Calculated density of states near the Fermi level and maximum atomic spin moment for crystals that contain boron

The table below lists the density of states near the Fermi level and maximum atomic spin moment of 8 crystals that contain boron, as calculated with AM05 in Quantum ESPRESSO. Structural relaxation was carried out beforehand, with PBEsol. The mean atomic mass follows from the formula and is therefore not a calculated result.

```
crystal,DOS within 0.2 eV of the Fermi level (states/eV per atom),max. spin moment of an atom (μB),mean atomic mass (u)
Fe3NiB2 (Fmm2),0.9,1.81,41.31
FeCoB2 (Amm2),0.7,0.81,34.10
Fe3PtB2 (Fmm2),0.6,1.98,64.04
Fe2CoNiB4 (Pm),0.6,0.68,34.07
Fe2CoCuB4 (Imm2),0.5,0.83,34.68
Fe6Ge2B (P-62m),0.5,2.17,54.57
FePtB2 (Amm2),0.5,1.13,68.14
FeNiB2 (Amm2),0.5,0.89,34.04
```

Fe6Ge2B shows the largest maximum atomic spin moment in the table (2.17 μB), while the smallest belongs to Fe2CoNiB4 (0.68 μB). On the whole, the crystals with the larger maximum atomic spin moment are also those with the higher mean atomic mass. Not every pair follows this pattern. For Fe6Ge2B the maximum atomic spin moment is 2.17 μB and for FePtB2 it is 1.13 μB, so Fe6Ge2B has the larger maximum atomic spin moment, yet the mean atomic mass of Fe6Ge2B, 54.57 u, is lower than the 68.14 u of FePtB2. The 3 crystals that contain cobalt have a mean maximum atomic spin moment of 0.77 μB, while the others have one of 1.60 μB.